Films with (10-11) faces compared by band gap, electron affinity and ionisation energy

The table lists band gap, electron affinity and ionisation energy for 11 films with (10-11) faces, all calculated at the r2SCAN level with VASP 6.6.1. All calculations start from structures relaxed with PBEsol.

| crystal | crystal structure | film | band gap (eV) | electron affinity (eV) | ionisation energy (eV) |
|---|---|---|---|---|---|
| TeS2(10-11) | – | 10 Å, S at the surface | 0.5 | 5.1 | 5.548 |
| GaInO3(10-11) | R-3 | 8.6 Å | 1.7 | 5.0 | 6.718 |
| TeSe2(10-11) | – | 10 Å, Se at the surface | 0.3 | 4.8 | 5.152 |
| TiO2(10-11) | P6_222 | 7.8 Å | 3.9 | 4.4 | 8.255 |
| TiZnO3(10-11) | R-3 | 8.4 Å | 3.1 | 3.8 | 6.971 |
| Si(10-11) | P6_3/mmc | 10.3 Å, H-capped | 1.1 | 3.7 | 4.764 |
| Ge(10-11) | P6_3/mmc | 7.7 Å, H-capped | 1.2 | 3.4 | 4.639 |
| SrAl2Si2(10-11) | P-3m1 | 6.5 Å | 0.2 | 3.4 | 3.588 |
| MgGeO3(10-11) | R-3 | 8.2 Å | 2.9 | 3.3 | 6.155 |
| Li2ZrN2(10-11) | P-3m1 | 10.0 Å | 1.6 | 2.0 | 3.565 |
| La2O3(10-11) | P-3m1 | 11.8 Å | 1.3 | 0.8 | 2.138 |

The electron affinity ranges from 0.8 eV for La2O3(10-11) to 5.1 eV for TeS2(10-11). Crystals with a higher ionisation energy mostly have a larger electron affinity as well, though not in every case. Compare TiO2(10-11) with TeS2(10-11). The ionisation energy of TiO2(10-11) is 8.255 eV, that of TeS2(10-11) 5.548 eV, and yet the electron affinity of TiO2(10-11) (4.4 eV) is smaller than that of TeS2(10-11) (5.1 eV). Compare MgGeO3(10-11) with Si(10-11) as well. The ionisation energy of MgGeO3(10-11) is higher (6.155 eV vs 4.764 eV), while the electron affinity of MgGeO3(10-11) is smaller (3.3 eV vs 3.7 eV).